**Lattice parameter c, formation energy and volume per atom of crystals of space group P4/n**

For 10 crystals of space group P4/n, we calculated the lattice parameter c, formation energy and volume per atom with PBE, using VASP 6.6.1. The results are collected in the table below.

| crystal | c (Å) | formation energy (eV/atom) | volume per atom (Å³) |
|---|---|---|---|
| Tm5NiBi9 | 8.991 | −0.41 | 28.7 |
| Tb5FeSb9 | 8.658 | −0.60 | 27.1 |
| Tb5NiSb9 | 9.575 | −0.66 | 26.8 |
| Sc5FeSb9 | 8.934 | −0.49 | 23.9 |
| Zr5NiSb9 | 8.792 | −0.57 | 23.3 |
| Zr5CoSb9 | 8.784 | −0.53 | 23.2 |
| Ti5CoSb9 | 8.377 | −0.31 | 21.1 |
| Mn5CoSb9 | 7.989 | 0.15 | 20.7 |
| Mn5NiSb5As4 | 7.677 | 0.00 | 18.0 |
| CrWO6 | 9.203 | −1.78 | 14.2 |

As a rule, though not without exceptions, the crystals with the higher formation energies show the smaller lattice parameters c. Tm5NiBi9 runs against this trend. Its formation energy is higher than that of Tb5FeSb9 (−0.41 eV/atom against −0.60 eV/atom), yet its lattice parameter c is larger (8.991 Å against 8.658 Å). Of all entries, Mn5CoSb9 shows the highest formation energy and CrWO6 the lowest, at 0.15 eV/atom and −1.78 eV/atom respectively.